**Films with (110) faces: density of states near the Fermi level and work function**

The values in the table come from PW91 calculations in SIESTA and give the density of states near the Fermi level and work function of 13 films with (110) faces. The calculations start from crystal structures relaxed with PBE.

| crystal | crystal structure | film | DOS within 0.2 eV of the Fermi level (states/eV per atom) | work function (eV) |
|---|---|---|---|---|
| LiInCdNi(110) | F-43m | 9.0 Å | 0.441 | 3.87 |
| MnAlAu2(110) | Heusler | 9.0 Å | 0.450 | 4.44 |
| MnCoNi2(110) | Pmmm | 8.3 Å | 1.048 | 4.42 |
| HfCo(110) | CsCl type | 6.7 Å | 0.707 | 3.73 |
| RuSi(110) | CsCl type | 6.2 Å | 0.525 | 4.74 |
| Ti2CN(110) | P4/mmm | 4.3 Å | 0.388 | 3.14 |
| HfTiSi2(110) | P2_1/m | 6.0 Å | 0.761 | 3.09 |
| Ta2NbRu3(110) | P4/mmm | 8.7 Å | 0.645 | 4.27 |
| LaNiSi(110) | I4_1md | 4.4 Å | 0.886 | 2.63 |
| AlPt(110) | P2_13 | 10.4 Å | 0.360 | 4.46 |
| Mo(110) | bcc | 8.9 Å | 0.987 | 4.21 |
| ZrTiC2(110) | P4/mmm | 6.8 Å | 0.267 | 3.85 |
| HfSi2(110) | Cmcm | 7.1 Å | 0.404 | 2.98 |

The work function is largest for RuSi(110), at 4.74 eV, and smallest for LaNiSi(110), at 2.63 eV. Across the table, the density of states near the Fermi level gives no clear indication of the work function. Splitting the table, we find a mean work function of 3.27 eV for the 3 crystals that contain hafnium and of 4.00 eV for the rest.